### Crystals that contain silver: calculated mean nearest-neighbour distance, density and formation energy

I ran LDA calculations in Quantum ESPRESSO 7.5 for 11 crystals that contain silver, and the table below gives the mean nearest-neighbour distance, density and formation energy that came out of them. The mean atomic mass in the table is not a result of the calculations but follows directly from the formula.

```
crystal,structure,mean nearest-neighbour distance (Å),mean atomic mass (u),density (g/cm³),formation energy (eV/atom)
CuAgIrRu,P3m1,2.6072,116.2,14.150,0.19
AgPd3,Cu3Au type,2.7437,106.8,12.140,-0.01
InAgAu3,P3m1,2.6959,162.7,14.115,-0.05
Ag3Pd,Cu3Au type,2.7994,107.5,11.508,-0.05
AgSbTe2,R-3m,2.9374,121.2,7.664,-0.07
AgAuSn2,Imm2,2.7604,135.6,10.368,-0.13
YAg2,cubic Laves,2.9174,101.5,8.519,-0.23
AlCuAgPt,P4/mmm,2.6236,98.4,11.805,-0.40
AgRuO3,Fd-3m,2.0116,51.4,7.062,-0.86
CrAg3ClO4,P4/nmm,1.9846,52.8,6.019,-1.08
AgSbO3,Fd-3m,2.0798,55.5,6.954,-1.18
```

The formation energy ranges from -1.18 eV/atom for AgSbO3 up to 0.19 eV/atom for CuAgIrRu. The density follows the formation energy fairly well, in the sense that crystals whose formation energy is higher mostly have a higher density too.

An example that does not follow the pattern is AgSbTe2, whose formation energy of -0.07 eV/atom exceeds the -0.40 eV/atom of AlCuAgPt, while the density of AgSbTe2 (7.664 g/cm³) is lower than that of AlCuAgPt (11.805 g/cm³). The 3 crystals that contain oxygen have a mean formation energy of -1.04 eV/atom, while the others average -0.09 eV/atom. The volumes from LDA are usually slightly smaller than measured ones, and the densities correspondingly slightly too high. Calculations of this kind don't show whether all of these crystals can actually be made, and some of them exist only on paper.